# The volume per atom, density and effective electron mass of crystals of space group R3m

Each of the 14 crystals of space group R3m in the table has its volume per atom, density and effective electron mass from a calculation with PBEsol, run in the unnamed plane-wave code.

```json
[
  {"crystal": "AlGa4As5", "volume per atom (Å³)": 22.70, "density (g/cm³)": 4.98, "electron mass (mₑ)": 0.04},
  {"crystal": "MgCd4Te4Se", "volume per atom (Å³)": 32.74, "density (g/cm³)": 5.39, "electron mass (mₑ)": 0.08},
  {"crystal": "Zn3CdSe2S2", "volume per atom (Å³)": 22.09, "density (g/cm³)": 4.99, "electron mass (mₑ)": 0.11},
  {"crystal": "InAlN2", "volume per atom (Å³)": 12.88, "density (g/cm³)": 5.47, "electron mass (mₑ)": 0.13},
  {"crystal": "Na4Sb4Se7S", "volume per atom (Å³)": 24.97, "density (g/cm³)": 4.84, "electron mass (mₑ)": 0.17},
  {"crystal": "InGaZnO4", "volume per atom (Å³)": 11.67, "density (g/cm³)": 6.38, "electron mass (mₑ)": 0.19},
  {"crystal": "Al2Ga3N5", "volume per atom (Å³)": 11.02, "density (g/cm³)": 5.02, "electron mass (mₑ)": 0.21},
  {"crystal": "Mg4CdS5", "volume per atom (Å³)": 22.99, "density (g/cm³)": 2.67, "electron mass (mₑ)": 0.24},
  {"crystal": "Al7As5P2", "volume per atom (Å³)": 22.13, "density (g/cm³)": 3.35, "electron mass (mₑ)": 0.31},
  {"crystal": "Al2CS", "volume per atom (Å³)": 15.34, "density (g/cm³)": 2.65, "electron mass (mₑ)": 0.32},
  {"crystal": "Al3GaInP5", "volume per atom (Å³)": 21.33, "density (g/cm³)": 3.27, "electron mass (mₑ)": 0.35},
  {"crystal": "Al2Ga3P5", "volume per atom (Å³)": 20.26, "density (g/cm³)": 3.43, "electron mass (mₑ)": 0.36},
  {"crystal": "NaHO", "volume per atom (Å³)": 9.99, "density (g/cm³)": 2.22, "electron mass (mₑ)": 0.43},
  {"crystal": "KLiNb2O6", "volume per atom (Å³)": 12.61, "density (g/cm³)": 4.32, "electron mass (mₑ)": 0.81}
]
```

In general, the density is lower where the effective electron mass is larger, though not in every case. InGaZnO4 and AlGa4As5 go against the tendency. With 0.19 mₑ against 0.04 mₑ, the effective electron mass of InGaZnO4 is larger, while its density, 6.38 g/cm³, is higher than that of AlGa4As5, 4.98 g/cm³. Of all entries, InGaZnO4 shows the highest density and NaHO the lowest density.